## Calculated bulk modulus, longitudinal speed of sound and Debye temperature of crystals that contain cadmium

The table gives the bulk modulus, longitudinal speed of sound and Debye temperature of 11 crystals that contain cadmium, all of which I computed at the PET-OMat-S level using UPET 0.3.1.

| crystal | structure | bulk modulus (GPa) | longitudinal speed of sound (km/s) | elastic Debye temperature (K) |
|---|---|---|---|---|
| Mg2BeCd2HgSe6 | Pm | 47 | 3.743 | 206.8 |
| ZnCdSe2 | R3m | 48 | 3.798 | 219.6 |
| MnCdTe2 | P-3m1 | 47 | 3.055 | 141.2 |
| Cd4Te3S | P-43m | 38 | 3.218 | 162.3 |
| GaInCdSiAs4 | I-4 | 55 | 4.356 | 275.8 |
| BeCd3O4 | I-42m | 113 | 5.007 | 318.3 |
| CdSnP2 | P3m1 | 51 | 4.176 | 243.8 |
| CdTe | P3_121 | 39 | 3.094 | 162.9 |
| ZnCdHgS3 | P3m1 | 55 | 3.905 | 223.9 |
| ZnCdP4 | F222 | 47 | 4.662 | 325.5 |
| Rb5Cd2As3 | I4/mmm | 18 | 2.775 | 159.7 |

At the upper end of the bulk modulus values lies BeCd3O4 with 113 GPa. At the lower end lies Rb5Cd2As3 with 18 GPa. A higher longitudinal speed of sound mostly goes along with a higher bulk modulus in this set. An exception is found for ZnCdP4 and ZnCdHgS3: the longitudinal speed of sound of ZnCdP4 is higher (4.662 km/s against 3.905 km/s), yet its bulk modulus is lower (47 GPa against 55 GPa). Cd4Te3S and MnCdTe2 form a further counterexample. Here Cd4Te3S has the higher longitudinal speed of sound, 3.218 km/s compared with 3.055 km/s for MnCdTe2, whereas its bulk modulus, 38 GPa, is lower than the 47 GPa found for MnCdTe2.